### Surface energy and mean nearest-neighbour distance in a set of films with (010) faces

This table covers surface energy and mean nearest-neighbour distance for 8 films with (010) faces. The numbers come from calculations. They were run in UPET with PET-OMAD-S.

| crystal | crystal structure | film | surface energy (J/m²) | mean nearest-neighbour distance (Å) |
|---|---|---|---|---|
| Hf2V2CN3(010) | C2/m | 4.6 Å | 2.6 | 2.0507 |
| HfTa2Nb2C5(010) | Cm | 4.5 Å | 1.8 | 2.1206 |
| NiSi(010) | Pmmn | 11.4 Å | 1.9 | 2.3140 |
| MgCd2S3(010) | Imm2 | 6.1 Å | 0.5 | 2.4431 |
| Nb2AsP(010) | Imm2 | 15.3 Å | 2.5 | 2.5204 |
| Zr3Ru2WSi3(010) | Amm2 | 5.9 Å | 2.5 | 2.5454 |
| TaW2Mo2(010) | Fmm2 | 6.8 Å | 3.2 | 2.6905 |
| LaSi(010) | Pnma | 7.9 Å | 0.8 | 2.7403 |

The top value of the mean nearest-neighbour distance belongs to LaSi(010): 2.7403 Å. The bottom value belongs to Hf2V2CN3(010): 2.0507 Å. Compare the mean nearest-neighbour distance with the surface energy. No clear pattern appears.